### A comparison of minimum direct gaps across crystals of four elements

For 14 crystals of four elements, we collect here the minimum direct gaps as obtained from HSE03 calculations carried out in VASP. Structural relaxation had been carried out beforehand with LDA, and these structures were used without change. The mean atomic mass simply reflects the formula of each crystal and is not a calculated result.

```
crystal,structure,mean atomic mass (u),minimum direct gap (eV)
Lu2ScGaS6,P-6m2,65.7,1.4
MgTiBi2O6,R3,58.6,3.7
ScAlCu2O4,P-3m1,32.9,3.4
Y2Al3GaN6,P3m1,34.4,2.1
Ba2ZrTiO6,Amm2,51.0,4.4
ScInCu2O4,P-3m1,43.9,3.1
V2ZnCdO7,C2,35.6,3.6
Sc2Al3GaN6,P3m1,27.1,2.9
ZrHf2TiSe8,P-42m,94.0,0.8
ZrHf2TiO8,P-42m,52.0,4.9
BaAgTeF,P4/nmm,97.9,2.5
ScGaCu2O4,P-3m1,38.2,3.6
Sr2ZnMoO6,Fm-3m,43.3,3.6
Al2GaSbP2,P3m1,51.2,0.6
```

For these crystals, the minimum direct gap and the mean atomic mass appear to vary independently of one another.